Density and volume per atom across crystals of space group I-4m2 that contain selenium

Below are calculated density and volume per atom for 12 crystals of space group I-4m2 that contain selenium. Method: PET-OMat-S, program: UPET. Mean atomic mass is listed for reference. It follows from the formula.

```
crystal    density (g/cm³)  volume per atom (Å³)  mean atomic mass (u)
MgZn2SeS2             3.70                22.293                  49.7
Al2CuPSe2             3.91                21.672                  51.1
Mg4CdSe5              3.65                27.531                  60.4
Zn5Se3S2              4.70                22.209                  62.8
Cd5Se3S2              5.06                28.347                  86.3
ZnCd2Se3              5.27                27.692                  87.9
Cd3Se2S               5.10                28.599                  87.9
GaGeBiSe4             6.24                25.371                  95.3
Bi2AsSeCl             7.09                28.464                 121.5
Pb5SeS4               5.54                37.246                 124.3
Hg5Se3S2              7.40                29.255                 130.4
Hg5Te4Se              7.40                35.711                 159.2
```

Zn5Se3S2 4.70 g/cm³, Cd5Se3S2 5.06 g/cm³, Hg5Se3S2 7.40 g/cm³: a step down the group each time, and each time a rise in the density. Crystals with a higher mean atomic mass mostly have a higher density as well, though not in every case. Mg4CdSe5 and MgZn2SeS2 go against this. Mg4CdSe5 has the higher mean atomic mass of the two (60.4 u against 49.7 u), yet its density is lower: 3.65 g/cm³ against 3.70 g/cm³.